I ran PET-MAD-S 1.6 calculations in UPET for 8 crystals that contain fluorine. The table gives their density and mean nearest-neighbour distance.

| crystal | density (g/cm³) | mean nearest-neighbour distance (Å) |
|---|---|---|
| PbClF (P6_3/mmc) | 6.8 | 2.69 |
| LuSbPNF2 (Pmm2) | 6.5 | 2.17 |
| CuSnPF (P4/mmm) | 5.5 | 2.23 |
| Cs3RbAg2Bi2F12 (P-4m2) | 5.5 | 2.47 |
| Rb2NaAlF6 (Fm-3m) | 3.9 | 2.10 |
| TiZnF6 (R-3) | 3.6 | 1.89 |
| Na2BrF (R-3m) | 3.2 | 2.58 |
| KNaF2 (P4/mmm) | 2.6 | 2.53 |

The density of PbClF is the highest here, 6.8 g/cm³. The density of KNaF2 is the lowest, 2.6 g/cm³. I see no clear relation between mean nearest-neighbour distance and density in this table. Split the table by whether the crystals contain sodium. The 3 that do average 3.2 g/cm³ in density, the others 5.6 g/cm³.